### Calculated formation energy, lattice parameter c and volume per atom of crystals of the NiAs type that contain selenium

What follows is a table of formation energy, lattice parameter c and volume per atom for 8 crystals of the NiAs type that contain selenium, computed with UPET at the PET-OMat-S level. The mean atomic mass in the table is not a result of the calculations but follows directly from the chemical formula.

| crystal | mean atomic mass (u) | formation energy (eV/atom) | c (Å) | volume per atom (Å³) |
|---|---|---|---|---|
| BiSe | 144 | -0.1385 | 8.405 | 28.116 |
| InSe | 97 | -0.3995 | 7.259 | 26.589 |
| SbSe | 100 | 0.0036 | 8.167 | 25.886 |
| MgSe | 52 | -1.2242 | 6.461 | 20.967 |
| ZrSe | 85 | -1.3028 | 7.577 | 19.972 |
| HfSe | 129 | -1.0670 | 7.518 | 19.329 |
| PdSe | 93 | -0.2642 | 5.866 | 18.741 |
| TiSe | 63 | -1.0905 | 6.736 | 17.232 |

Of all entries, BiSe has the largest lattice parameter c, at 8.405 Å, while PdSe has the smallest lattice parameter c, at 5.866 Å. The lattice parameters c and mean atomic masses in the table broadly rise together, so that a crystal with a larger lattice parameter c usually also has a higher mean atomic mass. Set against InSe, ZrSe breaks the pattern: with 7.577 Å its lattice parameter c is larger than the 7.259 Å of InSe, but with 85 u its mean atomic mass is lower than the 97 u of InSe. The crystals TiSe and PdSe likewise depart from the tendency. Although TiSe has the larger lattice parameter c of the two, 6.736 Å against 5.866 Å for PdSe, it shows the lower mean atomic mass, 63 u against 93 u. The lattice parameter c follows no single direction through the series TiSe 6.736 Å, ZrSe 7.577 Å, HfSe 7.518 Å, in which only one element changes, going down its group.